**A table of minimum direct gap and effective electron mass for crystals of space group R-3m**

I calculated the minimum direct gap and effective electron mass of 16 crystals of space group R-3m with WC, using FLEUR MaX-R8.1, and the values are collected below. The geometries used here had been relaxed with PBEsol in advance. The mean atomic mass is not a calculated result but follows from the formula.

\begin{tabular}{lrrr}
\hline
crystal & mean atomic mass (u) & minimum direct gap (eV) & electron mass (mₑ) \\
\hline
Li4NCl & 13 & 1.90 & 0.4 \\
Na3Li2F5 & 18 & 6.87 & 0.7 \\
Na4LiF5 & 19 & 6.43 & 0.6 \\
Li4AsCl & 23 & 0.34 & 0.2 \\
NaCoO2 & 28 & 1.00 & 1.1 \\
SiGe5N8 & 36 & 2.12 & 0.4 \\
YSc2Ga2N5 & 39 & 1.52 & 0.4 \\
KAsS2 & 45 & 1.72 & 0.2 \\
Ca2AsBr & 59 & 1.49 & 0.4 \\
Y2In5N7 & 61 & 0.83 & 0.1 \\
MgZnSe2 & 62 & 0.64 & 0.2 \\
KYSe2 & 71 & 2.61 & 0.5 \\
Cs2O & 94 & 1.56 & 0.4 \\
SrPbSe2 & 113 & 1.36 & 0.2 \\
BaPb3Se2S2 & 123 & 0.76 & 0.2 \\
CdPb3Te4 & 156 & 0.66 & 0.1 \\
\hline
\end{tabular}

- In general, where the minimum direct gap is larger, the effective electron mass tends to be larger too.
- Compared with NaCoO2, Li4NCl has a larger minimum direct gap (1.90 eV against 1.00 eV) and still an effective electron mass that is smaller (0.4 mₑ against 1.1 mₑ).
- The mean minimum direct gap is 4.77 eV for the 3 crystals that contain sodium and 1.35 eV for the remaining ones.
- Of all entries, Na3Li2F5 shows the largest minimum direct gap, at 6.87 eV, while the smallest minimum direct gap belongs to Li4AsCl, at 0.34 eV.